## Worked example: lattice parameter a, band gap and effective hole mass of crystals of space group P4/mmm

Consider 12 crystals of space group P4/mmm. For each of them, lattice parameter a, band gap and effective hole mass were calculated with LDA, using CP2K, and the results are collected in the table.

```json
[
  {"crystal": "ScAlN2", "a (Å)": 3.01, "band gap (eV)": 0.493, "hole mass (mₑ)": 0.287},
  {"crystal": "YAlN2", "a (Å)": 3.21, "band gap (eV)": 0.632, "hole mass (mₑ)": 0.249},
  {"crystal": "MgSiF6", "a (Å)": 3.66, "band gap (eV)": 1.258, "hole mass (mₑ)": 2.370},
  {"crystal": "Al2InF9", "a (Å)": 3.83, "band gap (eV)": 4.197, "hole mass (mₑ)": 2.776},
  {"crystal": "Na3I2Br", "a (Å)": 3.84, "band gap (eV)": 1.920, "hole mass (mₑ)": 0.666},
  {"crystal": "TiSn3O6", "a (Å)": 3.95, "band gap (eV)": 1.152, "hole mass (mₑ)": 0.350},
  {"crystal": "ZrTiGe2O6", "a (Å)": 3.96, "band gap (eV)": 1.044, "hole mass (mₑ)": 1.502},
  {"crystal": "KAgBr2", "a (Å)": 4.22, "band gap (eV)": 0.754, "hole mass (mₑ)": 0.623},
  {"crystal": "Na2CdCl2F2", "a (Å)": 4.28, "band gap (eV)": 2.639, "hole mass (mₑ)": 0.893},
  {"crystal": "Rb2CdCl2F2", "a (Å)": 4.50, "band gap (eV)": 3.188, "hole mass (mₑ)": 1.008},
  {"crystal": "Cs2CdCl2F2", "a (Å)": 4.66, "band gap (eV)": 3.190, "hole mass (mₑ)": 0.986},
  {"crystal": "LaSc2S4I", "a (Å)": 4.74, "band gap (eV)": 0.428, "hole mass (mₑ)": 0.527}
]
```

- The effective hole mass ranges from 0.249 mₑ for YAlN2 up to 2.776 mₑ for Al2InF9.
- If the rows are compared pairwise, the one with the larger effective hole mass usually also has the larger band gap.
- MgSiF6 runs against this trend. Its effective hole mass is larger than that of Cs2CdCl2F2 (2.370 mₑ against 0.986 mₑ), yet its band gap is smaller (1.258 eV against 3.190 eV).
- Another exception appears with ZrTiGe2O6 and Na3I2Br: ZrTiGe2O6 has the larger effective hole mass (1.502 mₑ against 0.666 mₑ), yet its band gap is smaller than that of Na3I2Br (1.044 eV against 1.920 eV).
- The 5 crystals that contain fluorine have a mean effective hole mass of 1.607 mₑ. The others average 0.601 mₑ.